Take 6 crystals that contain vanadium. Their degree of spin polarisation near the Fermi level and maximum atomic spin moment, as listed below, were obtained from PW91 calculations in VASP. One point on the geometry. The structures come from an earlier relaxation with PBE.

```
crystal     structure  degree of spin polarisation (%)  max. spin moment of an atom (μB)
V3Mn3Ga2N2      P-4m2                             0.78                              1.92
Ca3VAs2C        P-6m2                            22.05                              1.91
V3Ga2Fe3N2      P-4m2                            26.57                              1.54
Ba2VAlSe6      P4/mmm                            47.60                              0.87
BaVS3        P6_3/mmc                            81.46                              0.78
VPbS3        P6_3/mmc                            71.63                              0.47
```

In the table, V3Mn3Ga2N2 has the largest maximum atomic spin moment. That value is 1.92 μB. At the other end sits VPbS3, with 0.47 μB. Now compare the maximum atomic spin moment with the degree of spin polarisation near the Fermi level. Crystals whose maximum atomic spin moment is larger mostly have a lower degree of spin polarisation near the Fermi level. This is a tendency, not a strict rule. Not every pair follows this. For BaVS3, the maximum atomic spin moment is 0.78 μB, above the 0.47 μB of VPbS3. But the degree of spin polarisation near the Fermi level of BaVS3 is 81.46 %, which is higher than the 71.63 % of VPbS3.